The table below covers 13 hafnium-doped crystals and gives the change in volume per atom and maximum gap near the Fermi level of each. PBE calculations in VASP 6.6.1 supply every value.

| crystal | crystal structure | defect | change in volume (%) | max. gap near the Fermi level (eV) |
|---|---|---|---|---|
| K2NbSbO6 | Fm-3m | Hf-doped, cell of 40 atoms | 1.41 | 1.9 |
| BaTiO3 | R3m | Hf-doped, cell of 35 atoms | 1.14 | 2.5 |
| K2TaNbO6 | R3m | Hf-doped, cell of 40 atoms | 1.11 | 2.2 |
| ZrTiO4 | I-4m2 | Hf-doped, cell of 30 atoms | -0.30 | 2.2 |
| Ba2ZrTiO6 | P4mm | Hf-doped, cell of 40 atoms | -0.35 | 2.3 |
| BaZrO3 | cubic perovskite | Hf-doped, cell of 35 atoms | -0.35 | 3.2 |
| ZrO2 | Pnma | Hf-doped, cell of 24 atoms | -0.37 | 4.3 |
| YAlO3 | Imma | Hf-doped, cell of 40 atoms | -0.48 | 4.3 |
| LuYO3 | P3m1 | Hf-doped, cell of 30 atoms | -0.93 | 4.1 |
| YHSe | P-6m2 | Hf-doped, +0.5% biaxial strain in the (0001) plane, cell of 24 atoms | -1.26 | 1.3 |
| Bi2SeO2 | I4/mmm | Hf-doped, cell of 25 atoms | -1.31 | 0.7 |
| La2O3 | P-3m1 | Hf-doped, cell of 30 atoms | -2.58 | 3.7 |
| Ba2TaBiO6 | R-3 | Hf-doped, cell of 40 atoms | -2.85 | 2.5 |

We see no clear link between the change in volume per atom and the maximum gap near the Fermi level across this table. Hf-doped Ba2TaBiO6 shows the smallest change in volume per atom (-2.85 %), while Hf-doped K2NbSbO6 shows the largest (1.41 %).